**On the maximum shift of a host atom and defect formation energy of point defects in crystals that contain arsenic**

The table below lists the maximum shift of a host atom and defect formation energy of 12 point defects in crystals that contain arsenic, all calculated at the PET-MAD-S 1.6 level with UPET 0.3.1.

\begin{tabular}{lrrrr}
\hline
crystal & crystal structure & defect & max. shift of a host atom (Å) & defect formation energy (eV) \\
\hline
AlGa3Sb3As & R3m & Ga-on-Al antisite, −1.5\% biaxial strain in the (0001) plane, cell of 32 atoms & 0.01 & 0.275 \\
AlGaAsN & P3m1 & Al-on-Ga antisite (4-fold site), cell of 32 atoms & 0.06 & -1.540 \\
GaAs & I-4m2 & F interstitial, +1\% biaxial strain in the (001) plane, cell of 33 atoms & 0.07 & -1.362 \\
Nb8As3P5 & Cm & P-on-Nb antisite (site 7 of 8), cell of 32 atoms & 0.10 & 3.692 \\
AlGa2As3 & P3m1 & Li interstitial, cell of 37 atoms & 0.10 & -0.456 \\
Ga4In3Sb6As & Cm & As-on-Ga antisite (site 1 of 4), cell of 28 atoms & 0.12 & 1.538 \\
Al3In3Sb2AsP3 & Pmm2 & In-on-Al antisite (next to 3 P and 1 Sb), cell of 48 atoms & 0.17 & 0.437 \\
Ga2In2AsN3 & R3m & N vacancy (next to 1 Ga), cell of 31 atoms & 0.23 & 1.652 \\
Zn4HgAs3 & P4/mmm & Hg interstitial, cell of 33 atoms & 0.39 & 1.737 \\
AlIn7Sb2As6 & Pm & In vacancy (site 1 of 7), cell of 31 atoms & 0.42 & 3.630 \\
GaInAsN & R3m & N vacancy, −1\% biaxial strain in the (0001) plane, cell of 27 atoms & 0.44 & 1.425 \\
Ta2AsP & Imm2 & Ta interstitial, cell of 37 atoms & 0.44 & 6.757 \\
\hline
\end{tabular}

Of the crystals in the table, the Ta interstitial in Ta2AsP has the highest defect formation energy, at 6.757 eV, and the Al-on-Ga antisite in AlGaAsN the lowest, at -1.540 eV. There is a general tendency for the defect formation energy to be higher in those crystals whose maximum shift of a host atom is larger. Compare the N vacancy in GaInAsN with the P-on-Nb antisite in Nb8As3P5: the maximum shift of a host atom is larger for the N vacancy in GaInAsN (0.44 Å, against 0.10 Å), whereas the defect formation energy is lower (1.425 eV, against 3.692 eV). For the other crystals the mean defect formation energy is 3.251 eV, while for the 7 that contain gallium it is 0.219 eV. The defect energies apply to neutral defects, atoms being exchanged with the pure elements.